Below: density of states near the Fermi level and change in volume per atom for 14 point defects in crystals that contain nitrogen, as calculated with PBEsol in VASP 6.6.1.

```
crystal      crystal structure                                                                defect  DOS within 0.4 eV of the Fermi level (states/eV per atom)  change in volume (%)
TaBiSN2                  P-6m2                                            Cd-doped, cell of 30 atoms                                                      0.226                 -1.27
TiN                  rock salt                                             V-doped, cell of 32 atoms                                                      0.424                 -0.59
AlGa3PN3                  P3m1                                                              8.33% Si                                                      0.106                 -0.49
Zr3Hf3Al2N2               Amm2                                                              16.7% Ga                                                      0.539                 -0.35
Ti2InN                P6_3/mmc                                             O-doped, cell of 32 atoms                                                      0.528                 -0.11
TiTaWN3                   P3m1                                             C-doped, cell of 24 atoms                                                      0.313                  0.36
ZrHf2TiN4               I4/mmm                                             C-doped, cell of 32 atoms                                                      0.346                  0.48
TaNbCN                    P3m1                                                              11.1% Zr                                                      0.383                  0.75
Hf4CN3                    Cmmm                                                               8.33% B                                                      0.235                  1.23
GaInAsN                   P3m1  Ge-doped, +2.4% biaxial strain in the (0001) plane, cell of 36 atoms                                                      0.270                  1.63
W3Mo5N8                  P-6m2                                                               4.17% S                                                      0.419                  1.77
Ga2AsN                     R3m                                                               14.3% S                                                      0.196                  5.21
B7P2N5                     R3m                                                                25% Te                                                      0.094                  6.28
WMo3N4                   P-3m1                                                              16.7% Bi                                                      0.401                 10.48
```

No clear tendency linked the density of states near the Fermi level to the change in volume per atom among these crystals. Mean density of states near the Fermi level: 0.191 states/eV per atom for the 3 crystals that contain gallium, 0.355 states/eV per atom for the others. The highest density of states near the Fermi level in the table was found for Zr3Hf3Al2N2 with 16.7% Ga, at 0.539 states/eV per atom. The lowest density of states near the Fermi level was that of B7P2N5 with 25% Te, at 0.094 states/eV per atom.